# Crystals of four elements: calculated formation energy, density and mean nearest-neighbour distance

For 16 crystals of four elements, we calculated the formation energy, density and mean nearest-neighbour distance with PBE+D3(BJ), using GPAW 26.7.0. The results are collected in the table below. The mean atomic mass is given for reference and follows from the formula, not from the calculations.

```
crystal,structure,mean atomic mass (u),formation energy (eV/atom),density (g/cm³),mean nearest-neighbour distance (Å)
Pt4Te2Se3S3,P3m1,114,0.03,9.34,2.5467
InBi2SbTe6,Pm,142,-0.20,7.37,3.0212
BiSbTe2Se,C2/m,133,-0.24,7.22,2.9911
Bi4TeSe3S2,Cm,126,-0.36,7.44,2.8636
Re3WSe5S3,Pm,103,-0.39,9.14,2.4493
NbSnTe2Se2,P2/m,104,-0.39,6.58,2.6831
Re3WSe4S4,R3m,99,-0.41,9.05,2.4378
Ta2W2Te3Se5,P3m1,126,-0.47,9.51,2.6309
Al4Te2SeS,P3m1,59,-0.48,3.71,2.5173
VSn4SeS9,P3m1,60,-0.58,4.57,2.5442
NbW2MoSe8,P-6m2,99,-0.66,8.20,2.5456
W3MoSe6S2,Pm,99,-0.69,8.57,2.4900
Sc2Sb2Te5Se,Cm,105,-0.70,6.30,2.8657
WMoSe2S2,Cm,84,-0.81,7.48,2.4444
Nb3SnSe2S6,Pm,62,-0.83,5.07,2.4832
ZrTiBr3Cl3,P31m,61,-1.69,3.70,2.5101
```

Among these crystals, InBi2SbTe6 has the largest mean nearest-neighbour distance, 3.0212 Å, and Re3WSe4S4 the smallest, 2.4378 Å. In general, the mean atomic mass is higher where the mean nearest-neighbour distance is larger, with some exceptions. Compared with Re3WSe4S4, Al4Te2SeS has a larger mean nearest-neighbour distance (2.5173 Å versus 2.4378 Å) but a mean atomic mass that is lower (59 u versus 99 u), contrary to the general tendency.